## Defect formation energy and maximum gap near the Fermi level of point defects in crystals that contain yttrium

The table lists the defect formation energy and maximum gap near the Fermi level of 9 point defects in crystals that contain yttrium, calculated with r2SCAN in VASP 6.6.1.

| crystal | crystal structure | defect | defect formation energy (eV) | max. gap near the Fermi level (eV) |
|---|---|---|---|---|
| YClO | P4/nmm | Li interstitial, cell of 25 atoms | 2.5 | 4.69 |
| LaY3O6 | P3m1 | O interstitial, cell of 31 atoms | 0.5 | 4.32 |
| YScSiO5 | C2 | O vacancy (site 2 of 10), cell of 31 atoms | 7.0 | 3.57 |
| YAlO3 | Pnma | O vacancy (4-fold site), cell of 39 atoms | 7.2 | 2.99 |
| BaY2O4 | spinel | O vacancy, cell of 27 atoms | 6.8 | 2.77 |
| YScSi2O7 | C2 | Si interstitial, cell of 34 atoms | 5.3 | 2.18 |
| YSc4N5 | C2/m | Sc vacancy (site 2 of 2), cell of 49 atoms | 9.9 | 0.73 |
| Y4Te4SeS | Imm2 | Y vacancy (next to 1 S and 2 Se), cell of 29 atoms | 5.6 | 0.50 |
| YScN2 | P4/mmm | Sc-on-Y antisite, cell of 32 atoms | -0.5 | 0.45 |

The data show no evident relation between the defect formation energy and the maximum gap near the Fermi level. Values of defect formation energy range from -0.5 eV for the Sc-on-Y antisite in YScN2 to 9.9 eV for the Sc vacancy in YSc4N5. The defects are neutral, and their energies are for atoms exchanged with the pure elements.